Calculated with PBE+D3(BJ) in VASP, the change in volume per atom and distance to the site's neighbours of 11 indium-doped crystals that contain sulfur are collected in the table below.

| crystal | crystal structure | defect | change in volume (%) | mean distance to neighbours (Å) |
|---|---|---|---|---|
| TiSn3SeS7 | P3m1 | In-doped, cell of 36 atoms | -1.79 | 2.608 |
| MoS2 | R3m | In-doped, cell of 36 atoms | 2.16 | 2.580 |
| WMoSe2S2 | P3m1 | In-doped, cell of 24 atoms | 3.25 | 2.616 |
| TaWS4 | P-6m2 | In-doped, cell of 24 atoms | 2.17 | 2.570 |
| ReWMo2S8 | Pmm2 | In-doped, cell of 24 atoms | 3.19 | 2.536 |
| WMoSe3S | P3m1 | In-doped, cell of 24 atoms | 3.38 | 2.626 |
| TiPb2S6 | P-3m1 | In-doped, cell of 36 atoms | -2.35 | 2.611 |
| NbWSe2S2 | P3m1 | In-doped, cell of 24 atoms | 2.18 | 2.639 |
| WMoS4 | Pmma | In-doped, cell of 24 atoms | 3.48 | 2.541 |
| PtSnS4 | P2/m | In-doped, cell of 24 atoms | -2.96 | 2.607 |
| HgS | P3_221 | In-doped, cell of 24 atoms | -3.36 | 2.595 |

- In-doped WMoS4 has the largest change in volume per atom, 3.48 %, while In-doped HgS has the smallest, -3.36 %.
- The change in volume per atom does not follow the distance to the site's neighbours in any clear way here.
- Averaged over the 6 crystals that contain tungsten, the change in volume per atom is 2.94 %, against -1.66 % for the rest.